**Calculated values of maximum atomic spin moment, substitution energy and distance to the site's neighbours for carbon-doped crystals that contain oxygen**

The maximum atomic spin moment, substitution energy and distance to the site's neighbours of 6 carbon-doped crystals that contain oxygen were computed at the PBEsol level with the unnamed code. The table below gives the results.

```
crystal,crystal structure,defect,max. spin moment of an atom (μB),substitution energy (eV),mean distance to neighbours (Å)
TaNbAl2N4O2,P1,"C-doped, cell of 30 atoms",0.349,4.207,2.02
ZnAlNO,Pca2_1,"C-doped, cell of 32 atoms",0.392,4.722,1.96
PbTiO3,P4mm,"C-doped, cell of 30 atoms",0.815,8.109,2.04
SrTiO3,I4/mcm,"C-doped, cell of 40 atoms",0.974,8.741,2.06
ZrSiO4,I4_1/amd,"C-doped, cell of 36 atoms",0.858,8.933,1.78
Ca2SnO4,Pbam,"C-doped, cell of 56 atoms",1.155,8.934,2.10
```

The largest maximum atomic spin moment in the table belonged to C-doped Ca2SnO4 (1.155 μB), the smallest to C-doped TaNbAl2N4O2 (0.349 μB). Crystals with a higher substitution energy mostly had a larger maximum atomic spin moment as well. C-doped ZrSiO4 (substitution energy 8.933 eV, maximum atomic spin moment 0.858 μB) and C-doped SrTiO3 (substitution energy 8.741 eV, maximum atomic spin moment 0.974 μB) did not fit: the crystal with the higher substitution energy had the smaller maximum atomic spin moment.